## The maximum atomic spin moment and defect formation energy of point defects in crystals that contain selenium

We consider here 12 point defects in crystals that contain selenium, whose maximum atomic spin moment and defect formation energy were computed with r2SCAN+D3(BJ) in VASP and are listed in the table that follows.

| crystal | crystal structure | defect | max. spin moment of an atom (μB) | defect formation energy (eV) |
|---|---|---|---|---|
| GaIn3Te2Se2 | P3m1 | Ga vacancy, cell of 31 atoms | 0.07 | 2.3 |
| AlPSe4 | I222 | Se-on-P antisite, cell of 36 atoms | 0.14 | 2.4 |
| NbGaSe2S2 | Pm | Ga vacancy, cell of 23 atoms | 0.21 | 2.6 |
| MoSeS | P-3m1 | Se vacancy, cell of 23 atoms | 0.00 | 2.9 |
| In2SeS | P-3m1 | In vacancy (next to 1 In and 3 Se), cell of 31 atoms | 0.20 | 3.2 |
| Ga2SeS | R3m | Se-on-Ga antisite (next to 1 Ga and 3 Se), cell of 28 atoms | 0.59 | 3.3 |
| Al4Se3S | Cm | Al-on-S antisite, cell of 32 atoms | 0.08 | 5.0 |
| Mo4Se7S | P3m1 | Se-on-Mo antisite (site 1 of 4), cell of 36 atoms | 0.03 | 5.4 |
| VMoSe2S2 | P-6m2 | Se-on-Mo antisite, cell of 24 atoms | 0.99 | 5.7 |
| W2Mo3Se7S3 | Cm | W vacancy (next to 3 S and 3 Se), cell of 29 atoms | 0.01 | 5.9 |
| WMoSeS3 | P3m1 | Se-on-Mo antisite (next to 6 S), cell of 36 atoms | 0.03 | 6.3 |
| Bi2SeO5 | Aem2 | Bi vacancy (site 2 of 3), cell of 31 atoms | 0.58 | 6.5 |

The maximum atomic spin moment ranges from 0.00 μB for the Se vacancy in MoSeS to 0.99 μB for the Se-on-Mo antisite in VMoSe2S2. No evident connection between the maximum atomic spin moment and the defect formation energy emerges from these values.

The defects are neutral, and their energies refer to atoms exchanged with the pure elements.